Listed are 15 films with (10-10) faces together with their density of states near the Fermi level and work function. The numbers come from calculations with PBE, run in GPAW. The geometries used here come from an earlier relaxation with PBEsol, not with the method that produced the tabulated values.

\begin{tabular}{lrrrr}
\hline
crystal & crystal structure & film & DOS within 0.2 eV of the Fermi level (states/eV per atom) & work function (eV) \\
\hline
Ti2Ga(10-10) & – & 8 Å, Ga at the surface & 1.6 & 3.864 \\
Hf3W(10-10) & – & 11 Å, W at the surface & 1.4 & 4.636 \\
Ru(10-10) & hcp & 7.0 Å & 1.4 & 4.811 \\
FeCo(10-10) & R-3m & 5.7 Å & 1.1 & 3.600 \\
VSe(10-10) & NiAs type & 12.7 Å & 1.0 & 4.519 \\
VP(10-10) & NiAs type & 5.4 Å & 1.0 & 4.820 \\
AuPt(10-10) & R-3m & 6.5 Å & 0.9 & 5.497 \\
CoTe(10-10) & NiAs type & 13.3 Å & 0.8 & 4.319 \\
TiNbC2(10-10) & R-3m & 4.5 Å & 0.7 & 4.113 \\
Ta2C(10-10) & CdI2 type & 16.1 Å & 0.6 & 3.705 \\
In3Ni2(10-10) & P-3m1 & 11.3 Å & 0.5 & 4.391 \\
Ti3Mo3C2N4(10-10) & – & 7 Å, C at the surface & 0.5 & 4.415 \\
CdAuSn2(10-10) & – & 12 Å, Sn at the surface & 0.4 & 4.028 \\
Al9Cu7Ag2(10-10) & – & 7 Å, Ag at the surface & 0.3 & 4.289 \\
LiC6(10-10) & P6/mmm & 11.2 Å & 0.3 & 5.487 \\
\hline
\end{tabular}

Within this table, the work function and the density of states near the Fermi level look unrelated.